# Minimum direct gap, ionisation energy and electron affinity of films with (11-20) faces

The following minimum direct gap, ionisation energy and electron affinity values were obtained from GPAW 26.7.0 calculations with PBE+D3(BJ). The set comprised 8 films with (11-20) faces. The structures were not relaxed in these runs. They had been relaxed earlier with LDA.

| crystal | crystal structure | film | minimum direct gap (eV) | ionisation energy (eV) | electron affinity (eV) |
|---|---|---|---|---|---|
| SrAgAs(11-20) | P6_3/mmc | 8.9 Å | 0.284 | 3.60 | 3.32 |
| AlInAsP(11-20) | R3m | 8.1 Å | 1.649 | 5.34 | 4.05 |
| GaInBiAs(11-20) | P3m1 | 8.7 Å | 0.783 | 4.55 | 3.77 |
| RbLiO(11-20) | P6_3/mmc | 3.4 Å | 0.724 | 1.80 | 1.07 |
| GaAlP2(11-20) | P3m1 | 5.7 Å | 1.285 | 5.64 | 4.44 |
| GaInAsP(11-20) | R3m | 8.1 Å | 1.401 | 5.10 | 3.89 |
| SiGeSn2(11-20) | R3m | 6.3 Å, H-capped | 1.393 | 4.60 | 3.37 |
| ZnCdSe2(11-20) | R3m | 8.1 Å | 1.690 | 5.65 | 3.96 |

The electron affinity ranged from 1.07 eV for RbLiO(11-20) to 4.44 eV for GaAlP2(11-20). A higher ionisation energy mostly went together with a larger electron affinity.

The trend did not hold for SiGeSn2(11-20) compared with GaInBiAs(11-20). Although SiGeSn2(11-20) had the higher ionisation energy (4.60 eV versus 4.55 eV), its electron affinity (3.37 eV) was smaller than that of GaInBiAs(11-20) (3.77 eV). Averaged over the 3 crystals that contain phosphorus, the electron affinity was 4.13 eV. For the rest it was 3.10 eV.